This table lists the substitution energy and distance to the site's neighbours of 17 point defects in crystals that contain tin, as calculated with PBEsol in VASP.

```
crystal     crystal structure                             defect  substitution energy (eV)  mean distance to neighbours (Å)
SnSiO4                   Cmmm         Bi-doped, cell of 24 atoms                     3.443                            2.174
Sn2PbC3                  P3m1         In-doped, cell of 24 atoms                     0.979                            2.225
Cu2HgSnS4               I-42m         Pb-doped, cell of 32 atoms                     0.865                            2.582
PtSnS                   P2_13         Te-doped, cell of 24 atoms                     0.851                            2.637
Ni3Sn2S2                 R-3m         Cl-doped, cell of 28 atoms                     0.600                            2.237
SnAsSe3                     –  Ga-doped, sheet, cell of 30 atoms                     0.459                            2.736
Si4Ge5Sn                 Imm2          P-doped, cell of 30 atoms                     0.446                            2.351
Si3Sn                     R3m          P-doped, cell of 28 atoms                     0.422                            2.476
Sn3Te2Se                P-3m1         Br-doped, cell of 24 atoms                     0.319                            3.125
SnPb3S4                P4/mmm         Tl-doped, cell of 32 atoms                     0.314                            3.060
CoSnO2                   R-3m         In-doped, cell of 28 atoms                    -0.287                            2.271
TiNiSn           half-Heusler         Zr-doped, cell of 24 atoms                    -0.331                            2.587
Cu2ZnSnSe4              I-42m         Ga-doped, cell of 32 atoms                    -0.560                            2.440
Cs2SnI6                 Fm-3m         Ta-doped, cell of 36 atoms                    -0.683                            2.746
GeSn3O8                  Cmmm         Nb-doped, cell of 24 atoms                    -2.485                            2.017
CdSnS3                    R32         Hf-doped, cell of 30 atoms                    -3.287                            2.540
MgSnN2                    R3m          O-doped, cell of 28 atoms                    -3.459                            2.091
```

No clear relation between substitution energy and distance to the site's neighbours can be seen in this table. With 3.443 eV, Bi-doped SnSiO4 has the highest substitution energy listed, while O-doped MgSnN2 has the lowest at -3.459 eV. The 3 crystals that contain silicon have a mean substitution energy of 1.437 eV, the others one of -0.479 eV.